This table gives calculated values of the volume per atom, formation energy and density for 13 crystals that contain oxygen. The calculations used MACE-MPA-0+D3(BJ) and were carried out in MACE. The column for mean atomic mass is derived from the composition of each crystal rather than from the calculations. Whether each of these crystals can be made is not settled by calculations of this type, and some have so far been described only on paper.

```
crystal,structure,volume per atom (Å³),formation energy (eV/atom),mean atomic mass (u),density (g/cm³)
GaP3O9,Cc,12.180,-2.3041,24,3.216
Mg2GeO4,I-42d,12.256,-2.5099,26,3.585
CsBrO3,R3m,20.945,-0.9633,52,4.135
Mg4SiSnO8,F-43m,10.573,-2.7197,27,4.173
TiO2,P2_1/c,9.677,-3.1800,27,4.568
SeO3,Pnma,10.424,-0.3062,32,5.056
Sb2O3,Fd-3m,17.579,-1.5228,58,5.507
In2CdO4,spinel,14.179,-1.6661,58,6.793
NbBiO4,P-1,13.768,-2.2798,61,7.355
NbBiO4,P2/c,13.317,-2.2827,61,7.604
ZrTi2Pb3O9,Pm,13.584,-2.5466,64,7.763
KHf2BiO6,Amm2,14.244,-2.9284,70,8.173
Hf2TiSnPb4O12,I4mm,13.861,-2.4270,77,9.251
```

Among the crystals in the table, Hf2TiSnPb4O12 has the highest density, at 9.251 g/cm³, and GaP3O9 has the lowest density, at 3.216 g/cm³. Crystals with a higher mean atomic mass generally have a higher density as well, although the relation is not strict.

A counterexample is provided by CsBrO3 and TiO2. With a mean atomic mass of 52 u, CsBrO3 exceeds the 27 u of TiO2 in this respect, yet its density is lower: 4.135 g/cm³, as opposed to 4.568 g/cm³ for TiO2. CsBrO3 has heavier atoms than TiO2 and is nevertheless less dense. The explanation lies in the volume per atom, which is 20.945 Å³ for CsBrO3 and 9.677 Å³ for TiO2, since density is the ratio of mean atomic mass to volume per atom. Among the crystals in the table, 3 contain bismuth. Their mean density is 7.711 g/cm³, compared with 5.405 g/cm³ for the remainder.